The defect formation energy, outward shift of the neighbours and maximum shift of a host atom of point defects in crystals that contain silicon

For 14 point defects in crystals that contain silicon, the table gives the defect formation energy, outward shift of the neighbours and maximum shift of a host atom. These are calculated values, obtained with MACE-MPA-0 in MACE 0.3.16.

| crystal | crystal structure | defect | defect formation energy (eV) | mean outward shift of neighbours (Å) | max. shift of a host atom (Å) |
|---|---|---|---|---|---|
| Si5GeN8 | Pm | Si vacancy (site 4 of 5), cell of 27 atoms | 10.291 | 0.431 | 0.849 |
| Si4GeSnN8 | Pm | Sn-on-Si antisite (site 3 of 4), cell of 28 atoms | 3.951 | 0.231 | 0.359 |
| Ti4Si7Ge | C2 | Ge-on-Ti antisite (site 1 of 3), cell of 24 atoms | 3.651 | 0.102 | 0.175 |
| SiGeSn2O8 | P2/m | Sn vacancy, cell of 47 atoms | 9.144 | 0.032 | 0.224 |
| TiTaSi4 | Amm2 | Ta-on-Ti antisite, cell of 30 atoms | 0.628 | 0.027 | 0.040 |
| MoSi2 | Fmmm | Mo-on-Si antisite, +0.75% biaxial strain in the (110) plane, cell of 27 atoms | 3.981 | 0.025 | 0.072 |
| Pt2SiGe | P2_1/m | Si-on-Pt antisite (site 2 of 2), cell of 32 atoms | 2.460 | 0.011 | 0.254 |
| SrAg2Si2 | I4/mmm | Sr vacancy, cell of 24 atoms | 3.340 | -0.030 | 0.068 |
| Si3GeC2 | Pmm2 | Si-on-Ge antisite, cell of 24 atoms | -0.223 | -0.044 | 0.051 |
| SiGe6Sn | P3m1 | Ge-on-Sn antisite, cell of 32 atoms | -0.185 | -0.120 | 0.149 |
| Si2GeSn | P3m1 | Si-on-Sn antisite, cell of 36 atoms | -0.336 | -0.179 | 0.199 |
| Si5C3 | Cm | C vacancy (site 3 of 3), cell of 31 atoms | 1.283 | -0.236 | 1.428 |
| Si | C2/m | Si vacancy (site 3 of 4), cell of 47 atoms | 2.276 | -0.306 | 0.413 |
| SiGe2Sn | P3m1 | Sn vacancy (site 3 of 3), cell of 35 atoms | 1.394 | -0.498 | 0.582 |

The defect formation energy spans from -0.336 eV for the Si-on-Sn antisite in Si2GeSn to 10.291 eV for the Si vacancy in Si5GeN8. If you sort the crystals by outward shift of the neighbours, the defect formation energy mostly increases along with it, though a few crystals break the pattern. The trend does not hold for the Si-on-Ge antisite in Si3GeC2 and the Si vacancy in Si. With -0.044 Å against -0.306 Å, the Si-on-Ge antisite in Si3GeC2 has the larger outward shift of the neighbours, and still its defect formation energy, at -0.223 eV, is lower than that of the Si vacancy in Si, at 2.276 eV.

The defect energies are for neutral defects, with atoms exchanged with the pure elements.